### Comparison of crystals that contain bromine by density of states near the Fermi level and maximum atomic spin moment

The table lists density of states near the Fermi level and maximum atomic spin moment for 6 crystals that contain bromine, calculated with LDA in SIESTA. A prior relaxation with rev-vdW-DF2 supplies the structures used here. Unlike the other values, the mean atomic mass follows directly from the formula.

| crystal | structure | mean atomic mass (u) | DOS within 0.2 eV of the Fermi level (states/eV per atom) | max. spin moment of an atom (μB) |
|---|---|---|---|---|
| InFePBr | P4mm | 70 | 0.84 | 2.11 |
| CrRuBr3Cl3 | R3 | 62 | 0.77 | 2.78 |
| CrNiBr3Cl3 | R3 | 57 | 0.82 | 2.66 |
| MnCrBr3Cl3 | R3 | 57 | 0.65 | 3.57 |
| Fe2PBr | P3m1 | 56 | 1.10 | 2.06 |
| Fe2PBr | P4mm | 56 | 0.71 | 2.15 |

The highest density of states near the Fermi level belongs to Fe2PBr (P3m1) (1.10 states/eV per atom), the lowest to MnCrBr3Cl3 (0.65 states/eV per atom). Crystals with a larger maximum atomic spin moment tend to have a lower density of states near the Fermi level. Not every pair follows the rule. The maximum atomic spin moment of CrRuBr3Cl3 is larger than that of Fe2PBr (P4mm), 2.78 μB against 2.15 μB, yet its density of states near the Fermi level, 0.77 states/eV per atom, is higher than that of Fe2PBr (P4mm), 0.71 states/eV per atom. The 3 crystals that contain chlorine have a mean density of states near the Fermi level of 0.75 states/eV per atom, the rest 0.88 states/eV per atom.